## Calculated electron affinity and minimum direct gap of films with (110) faces

Below are the electron affinity and minimum direct gap of 9 films with (110) faces. The values are results of LDA calculations carried out with VASP.

| crystal | crystal structure | film | electron affinity (eV) | minimum direct gap (eV) |
|---|---|---|---|---|
| CdF2(110) | fluorite | 7.5 Å | 4.78 | 3.17 |
| BN(110) | zinc blende | 9.0 Å | 4.70 | 2.59 |
| Ga2SbAs(110) | – | 9 Å, As at the surface | 4.35 | 0.66 |
| GaSb(110) | zinc blende | 10.7 Å | 4.29 | 0.74 |
| AlP(110) | zinc blende | 3.9 Å | 4.01 | 2.34 |
| InSb(110) | zinc blende | 4.6 Å | 3.97 | 1.29 |
| HfSiO4(110) | I4_1/amd | 6.9 Å | 3.89 | 4.27 |
| SiC(110) | zinc blende | 7.7 Å, H-capped | 3.31 | 2.10 |
| CsKO(110) | half-Heusler | 7.0 Å | 1.64 | 1.17 |

- The minimum direct gap is largest for HfSiO4(110) (4.27 eV) and smallest for Ga2SbAs(110) (0.66 eV).
- A clear trend of the minimum direct gap with the electron affinity is not found for these crystals.
- Of the crystals in the table, 3 contain antimony. Their mean minimum direct gap is 0.90 eV, while that of the others is 2.61 eV.